### Formation energy and band gap of crystals that contain lithium

The following values of formation energy and band gap were obtained by calculation for 13 crystals that contain lithium. All calculations used PBEsol as implemented in VASP 6.6.1.

| crystal | structure | formation energy (eV/atom) | band gap (eV) |
|---|---|---|---|
| Li3Mg2Bi2 | C2/m | -0.1752 | 0.0 |
| NaLi2Sb | P6_3mc | -0.5412 | 0.8 |
| BaLi3 | Fm-3m | 0.1192 | 0.0 |
| CaLiGa2 | F-43m | -0.2837 | 0.0 |
| CsLiTa2O6 | Fm-3m | -2.5492 | 2.0 |
| Li5Hg | P-6m2 | -0.0970 | 0.0 |
| LiPd | R-3m | -0.3947 | 0.0 |
| LiCuBrF | P3m1 | -1.2594 | 0.2 |
| Li3InS2 | Cmme | -0.7135 | 0.0 |
| Ca4Li2CdHg | R-3m | -0.2655 | 0.0 |
| Li2AlNiO4 | C2/m | -2.0990 | 0.0 |
| LiAl4Cu3O8 | C2 | -2.1545 | 1.2 |
| LiInS2 | Pna2_1 | -0.9468 | 2.2 |

The highest formation energy in the table is that of BaLi3, at 0.1192 eV/atom, and the lowest is that of CsLiTa2O6, at -2.5492 eV/atom. In general, the band gap is smaller where the formation energy is higher. Against the tendency, NaLi2Sb shows a higher formation energy than Li2AlNiO4 (-0.5412 eV/atom against -2.0990 eV/atom) together with a larger band gap (0.8 eV against 0.0 eV). LiInS2 and LiAl4Cu3O8 form a further pair that does not follow the tendency. For LiInS2 the formation energy is -0.9468 eV/atom and for LiAl4Cu3O8 it is -2.1545 eV/atom, so the formation energy of LiInS2 is higher. The band gap of LiInS2, 2.2 eV, is still larger than that of LiAl4Cu3O8, 1.2 eV. Of the crystals listed, 3 contain oxygen. Their mean formation energy is -2.2676 eV/atom, while that of the others is -0.4558 eV/atom. Measured band gaps are usually larger than those obtained with PBEsol.